Crystals of space group Pbca: density, lattice parameter a and formation energy

Each row gives the density, lattice parameter a and formation energy of one of 6 crystals of space group Pbca, as calculated with LDA in CP2K 2026.2.

```
crystal  density (g/cm³)  a (Å)  formation energy (eV/atom)
TiO2                4.26   5.07                     -3.4044
AgF2                6.21   5.15                     -1.2143
ZnSb                6.67   6.12                      0.0042
CdAs                6.80   5.93                     -0.0375
ZnSn                6.94   4.70                      0.1802
ZnBi                8.92   6.34                      0.1350
```

Of all entries, ZnBi has the highest density, at 8.92 g/cm³, and TiO2 the lowest, at 4.26 g/cm³. Crystals with a higher density mostly have a higher formation energy as well. CdAs and ZnSb do not fit. The density is higher for CdAs (6.80 g/cm³ against 6.67 g/cm³), while the formation energy of CdAs is lower (-0.0375 eV/atom against 0.0042 eV/atom). The 3 crystals that contain zinc have a mean density of 7.51 g/cm³, the others one of 5.76 g/cm³.

LDA usually gives volumes slightly smaller than measured, and so densities slightly too high.